# Crystals of space group I-42d, calculated basal-plane lattice thermal conductivity at 300 K, Grüneisen parameter, lattice parameter a and heat capacity at 300 K

For 7 crystals of space group I-42d, the basal-plane lattice thermal conductivity at 300 K, Grüneisen parameter, lattice parameter a and heat capacity at 300 K were calculated with PBEsol in VASP. The values are given below.

| crystal | basal-plane lattice thermal conductivity at 300 K (W/(m K)) | Grüneisen parameter at 300 K | a (Å) | isobaric heat capacity at 300 K (J/(K·mol of atoms)) |
|---|---|---|---|---|
| Cd2TeSe | 4.75 | 0.5 | 6.29 | 24 |
| ZnSnSb2 | 10.21 | 0.6 | 6.28 | 24 |
| MgGeAs2 | 8.80 | 0.4 | 5.97 | 23 |
| CdGeP2 | 13.67 | 0.7 | 5.72 | 22 |
| MgGeP2 | 15.71 | 0.4 | 5.77 | 22 |
| SiS2 | 9.25 | 0.5 | 5.49 | 21 |
| MgGeN2 | 58.48 | 0.7 | 4.70 | 17 |

MgGeN2 has the highest basal-plane lattice thermal conductivity at 300 K (58.48 W/(m K)) and Cd2TeSe the lowest basal-plane lattice thermal conductivity at 300 K (4.75 W/(m K)). A higher basal-plane lattice thermal conductivity at 300 K tends to go with a smaller lattice parameter a, though not in every case. An exception is MgGeP2: its basal-plane lattice thermal conductivity at 300 K is higher than that of SiS2 (15.71 W/(m K) against 9.25 W/(m K)), yet its lattice parameter a is larger (5.77 Å against 5.49 Å). A steady fall in the basal-plane lattice thermal conductivity at 300 K is found down the group in MgGeN2 58.48 W/(m K), MgGeP2 15.71 W/(m K), MgGeAs2 8.80 W/(m K). Split by whether they contain magnesium, the crystals give mean basal-plane lattice thermal conductivities at 300 K of 27.66 W/(m K) (3 crystals) and 9.47 W/(m K) (the rest).